**Computed effective electron mass, effective hole mass and bulk modulus of crystals that contain sulfur**

Here are effective electron mass, effective hole mass and bulk modulus for 10 crystals that contain sulfur. The calculations used rev-vdW-DF2 and were carried out in VASP 6.6.1.

```
crystal          electron mass (mₑ)  hole mass (mₑ)  bulk modulus (GPa)
PtS2 (P6_3mc)                  0.29           1.436                  51
HgS (P3_221)                   0.76           1.158                  23
HfPtS4 (P3m1)                  0.56           1.157                  42
SiGeS4 (I4_1/a)                0.34           0.965                  34
Si3GeS8 (I-42m)                0.49           0.948                  35
SiS2 (P4_2/nmc)                0.38           0.923                  36
MoS2 (P6_3/mmc)                0.61           0.776                  58
ZrHfS4 (P3m1)                  0.66           0.760                  37
HgS (Pnma)                     0.32           0.751                  23
GaS (P6_3/mmc)                 0.18           0.378                  35
```

HgS (P3_221) and HfPtS4 have nearly the same effective hole mass, 1.158 mₑ and 1.157 mₑ. Their bulk moduli differ clearly, at 23 GPa and 42 GPa. The bulk modulus does not follow the effective hole mass in any clear way here.